Films with (10-10) faces compared by ionisation energy, band gap and electron affinity

These 12 films with (10-10) faces are listed with their ionisation energy, band gap and electron affinity, which we calculated with PW91 in GPAW. The atoms sit where a prior PBEsol relaxation put them.

```
crystal             crystal structure    film  ionisation energy (eV)  band gap (eV)  electron affinity (eV)
NaSrAs(10-10)                   P-62m  20.2 Å                   2.793          0.530                   2.263
AlIn5N6(10-10)                   P31m   5.2 Å                   5.015          0.319                   4.696
SiO2(10-10)                    P3_121   5.7 Å                   8.675          3.525                   5.150
BeO(10-10)                   wurtzite  11.7 Å                   7.103          5.689                   1.414
Ga5InN6(10-10)                   P31m  14.6 Å                   6.060          1.566                   4.495
ZnO(10-10)                   wurtzite  11.2 Å                   5.938          0.950                   4.988
Al5GaN6(10-10)                   P31m  14.1 Å                   5.905          3.007                   2.898
MgO(10-10)                   wurtzite  14.3 Å                   5.466          2.955                   2.511
InSb(10-10)                  wurtzite   8.0 Å                   4.476          0.751                   3.725
Al2Ga3InSb6(10-10)               P31m  19.7 Å                   4.446          0.640                   3.807
LuF3(10-10)                     P-3m1  16.5 Å                   8.515          6.560                   1.955
GaSb(10-10)                  wurtzite  14.9 Å                   4.465          0.431                   4.034
```

Sort by band gap and the ionisation energy mostly climbs along, though a few crystals step out of line. The trend fails for Al2Ga3InSb6(10-10) and AlIn5N6(10-10). Al2Ga3InSb6(10-10) leads in band gap, 0.640 eV to 0.319 eV, and yet its ionisation energy of 4.446 eV is lower than the 5.015 eV of AlIn5N6(10-10). Looking at band gap, the range runs from 0.319 eV for AlIn5N6(10-10) up to 6.560 eV for LuF3(10-10). The mean band gap is 0.607 eV for the 3 crystals that contain antimony and 2.789 eV for all the others.